The entries in the table are the density and band gap of 8 crystals of space group Pnma that contain selenium, computed with r2SCAN+rVV10 in the unnamed plane-wave code. The mean atomic mass is simply obtained from the formula, whereas the other values come from the calculations.

```
crystal  density (g/cm³)  mean atomic mass (u)  band gap (eV)
Sc2Se3               5.2                    65           0.44
As2Se3               5.2                    77           0.88
GeSe                 5.3                    76           1.02
Sb2Se3               5.7                    96           1.10
In2Se3               5.2                    93           1.21
Ga2Se3               4.8                    75           1.54
Se2C                 3.3                    57           2.17
SnSeO4               4.8                    44           3.35
```

The density ranges from 3.3 g/cm³ for Se2C to 5.7 g/cm³ for Sb2Se3. As a rule, though not always, a crystal with a higher density also has a higher mean atomic mass. An exception is found in GeSe and In2Se3, where the crystal with the higher density, GeSe (5.3 g/cm³ against 5.2 g/cm³), has the lower mean atomic mass, 76 u against 93 u. Density follows directly from two quantities: the mean atomic mass and the volume per atom. Dividing the first, in u, by the second, in Å³, and multiplying by 1.6605 gives the density in g/cm³.